Crystals of three elements: formation energy, mean nearest-neighbour distance and density

For 13 crystals of three elements, the formation energy, mean nearest-neighbour distance and density below were calculated with PBE+D3(BJ) in VASP. Unlike the other columns, the mean atomic mass comes from the formula, not from the calculations.

```
crystal   structure  formation energy (eV/atom)  mean atomic mass (u)  mean nearest-neighbour distance (Å)  density (g/cm³)
AlB2N3        P-6m2                     -0.5266                  15.1                                 1.59              2.3
Cs3HI2       P4/mmm                     -1.1604                 108.9                                 3.47              3.3
Zn2Ga2S5      P-3m1                     -0.6382                  47.8                                 2.43              4.6
Mg2SnO4      spinel                     -2.3779                  33.0                                 2.01              4.8
TiVI6         P-31m                     -0.9606                 107.5                                 2.75              5.3
SbAsSe3         R3m                     -0.1905                  86.7                                 2.74              6.0
Nb2Se3S       P-3m1                     -0.9243                  75.8                                 2.55              6.1
MoSeS            Cm                     -0.8421                  69.0                                 2.44              6.2
Hf3TeS5          Cm                     -1.5351                  91.5                                 2.55              6.6
OsI2Cl2        Cmmm                     -0.3928                 103.0                                 2.46              6.6
PbSb4Te7      P-3m1                     -0.1635                 132.3                                 3.06              6.9
WPCl          P-6m2                      0.0059                  83.4                                 2.50              8.2
WTeSe           R3m                     -0.2829                 130.1                                 2.60              9.8
```

Of these, Cs3HI2 has the largest mean nearest-neighbour distance (3.47 Å) and AlB2N3 the smallest mean nearest-neighbour distance (1.59 Å). As a tendency, the mean atomic mass is higher where the mean nearest-neighbour distance is larger. An exception: Nb2Se3S has a larger mean nearest-neighbour distance than OsI2Cl2 (2.55 Å against 2.46 Å), and still its mean atomic mass of 75.8 u is lower than that of OsI2Cl2, 103.0 u. Likewise, TiVI6 has a larger mean nearest-neighbour distance than WTeSe, 2.75 Å compared with 2.60 Å, and still its mean atomic mass is lower, 107.5 u compared with 130.1 u. With almost equal mean nearest-neighbour distance, 2.55 Å for Nb2Se3S and 2.60 Å for WTeSe, the two still differ clearly in mean atomic mass, 75.8 u against 130.1 u.